# Effective electron mass and formation energy for a set of crystals of space group Pm

Below are effective electron mass and formation energy for 6 crystals of space group Pm, as obtained from calculations with PBE+D3(BJ) in GPAW 26.7.0. The mean atomic mass is not a calculated result. It follows from the chemical formula.

```
crystal,electron mass (mₑ),mean atomic mass (u),formation energy (eV/atom)
Mo4TeSeS6,0.7,65.23,-0.86
BiSb3S4Br4,0.4,85.18,-0.66
Al4Te2SeS,0.5,59.27,-0.51
Ga4Te2SeS,0.3,80.64,-0.46
Bi2SeS2,0.2,112.21,-0.44
In4Te2SeS,0.1,103.19,-0.38
```

Where the effective electron mass is larger, the formation energy is usually lower. The tendency does not hold for Al4Te2SeS compared with BiSb3S4Br4. With effective electron mass values of 0.5 mₑ and 0.4 mₑ, their formation energies are -0.51 eV/atom and -0.66 eV/atom, so the formation energy of Al4Te2SeS is higher.